## Calculated maximum atomic spin moment and gap between filled and empty levels for point defects in crystals that contain oxygen

The table lists the maximum atomic spin moment and gap between filled and empty levels of 13 point defects in crystals that contain oxygen. I calculated all values with r2SCAN0 in the unnamed plane-wave code. I took the structures from an earlier relaxation with PBE.

| crystal | crystal structure | defect | max. spin moment of an atom (μB) | gap between filled and empty levels (eV) |
|---|---|---|---|---|
| LiCrO2 | C2/m | F-doped, cell of 32 atoms | 2.75 | 1.82 |
| Al2O3 | Pbcn | Al vacancy, cell of 39 atoms | 0.68 | 1.03 |
| ZrTiPb2O6 | P4mm | N-doped, cell of 40 atoms | 0.65 | 0.00 |
| Li2PdO2 | Immm | 4.17% N | 0.55 | 3.48 |
| KBrO3 | R3m | Br interstitial, cell of 46 atoms | 0.48 | 3.44 |
| Lu2TaNbO8 | P2 | Ta-on-Lu antisite (site 1 of 2), cell of 24 atoms | 0.37 | 1.56 |
| ScGaCu2O4 | P-3m1 | Ga vacancy, cell of 31 atoms | 0.31 | 0.00 |
| CsNaH2O2 | Pm | Na vacancy, cell of 47 atoms | 0.29 | 1.02 |
| Al2GaInO6 | Cm | Hg-doped, cell of 30 atoms | 0.23 | 1.92 |
| SiO2 | C2 | Sb-doped, cell of 24 atoms | 0.22 | 3.17 |
| Ti2N2O | Cmc2_1 | N vacancy, cell of 29 atoms | 0.18 | 1.73 |
| TiSiO4 | P2 | Sb-doped, cell of 36 atoms | 0.17 | 3.01 |
| Sc2ZnGeO6 | R3 | 4.17% F | 0.16 | 2.45 |

There is no clear trend linking the maximum atomic spin moment to the gap between filled and empty levels in these results.